# Density of states near the Fermi level, work function and mean nearest-neighbour distance for a set of films with (100) faces that contain molybdenum

The table below lists the density of states near the Fermi level, work function and mean nearest-neighbour distance of 10 films with (100) faces that contain molybdenum. All values were calculated with PBEsol in SIESTA.

| crystal | crystal structure | film | DOS within 0.2 eV of the Fermi level (states/eV per atom) | work function (eV) | mean nearest-neighbour distance (Å) |
|---|---|---|---|---|---|
| NbW3Mo(100) | – | 13 Å, Nb at the surface | 0.7 | 3.2 | 2.6734 |
| NbW2Mo2(100) | – | 13 Å, Nb at the surface | 0.7 | 3.3 | 2.6714 |
| NbMo(100) | P2/m | 6.5 Å | 1.2 | 3.4 | 2.6239 |
| TaWMo(100) | Fmm2 | 8.0 Å | 1.0 | 3.5 | 2.6076 |
| W2Mo3(100) | – | 13 Å, Mo at the surface | 0.7 | 3.9 | 2.6216 |
| W4Mo(100) | – | 13 Å, W at the surface | 0.7 | 4.0 | 2.6262 |
| NiRuMo(100) | C2/m | 9.3 Å | 1.0 | 4.2 | 2.4892 |
| RuW3Mo(100) | – | 13 Å, Ru at the surface | 0.9 | 4.4 | 2.6038 |
| CoW3Mo(100) | – | 13 Å, Co at the surface | 0.8 | 4.5 | 2.5212 |
| CoW2Mo2(100) | – | 13 Å, Co at the surface | 0.8 | 4.6 | 2.5155 |

By and large, the work function and the mean nearest-neighbour distance move in opposite directions here: where the work function is larger, the mean nearest-neighbour distance is usually smaller. The trend does not hold for W4Mo(100) compared with TaWMo(100). Although W4Mo(100) has the larger work function, 4.0 eV against 3.5 eV, its mean nearest-neighbour distance of 2.6262 Å is larger than the 2.6076 Å of TaWMo(100). A further case is CoW3Mo(100) compared with NiRuMo(100): CoW3Mo(100) has a larger work function, 4.5 eV against 4.2 eV, but a mean nearest-neighbour distance that is larger, 2.5212 Å against 2.4892 Å. The largest work function in the table belongs to CoW2Mo2(100), at 4.6 eV. At the other end, NbW3Mo(100) has the smallest work function, at 3.2 eV. A mean work function of 3.3 eV is found for the 3 crystals that contain niobium, against 4.2 eV for the remaining ones.